## Calculated lattice parameter c, density and mean nearest-neighbour distance of crystals of space group I-42d that contain tellurium

For 8 crystals of space group I-42d that contain tellurium we have calculated the lattice parameter c, density and mean nearest-neighbour distance with SevenNet-l3i5, using SevenNet, and the results are collected in the following table. One column stands apart: the mean atomic mass is fixed by the formula and is not a result of the calculations.

```
crystal    c (Å)  mean atomic mass (u)  density (g/cm³)  mean nearest-neighbour distance (Å)
MgCdTe2  13.1146                  98.0              4.6                               2.8299
MnCdTe2  13.0003                 105.6              5.1                               2.7845
AlAuTe2  12.4687                 119.8              6.3                               2.7119
In2SnTe  13.4355                 119.0              5.1                               2.8897
InCuTe2  12.6534                 108.4              5.8                               2.6701
LiInTe2  12.8022                  94.2              4.6                               2.7938
AlCuTe2  12.0947                  86.4              5.1                               2.6133
SiTe2    10.1600                  94.4              4.4                               2.5367
```

A larger lattice parameter c mostly goes together with a larger mean nearest-neighbour distance in this table, although some crystals depart from this. One departure from the rule is found in MnCdTe2, whose lattice parameter c of 13.0003 Å is larger than the 12.8022 Å of LiInTe2, while its mean nearest-neighbour distance of 2.7845 Å is smaller than the 2.7938 Å of LiInTe2.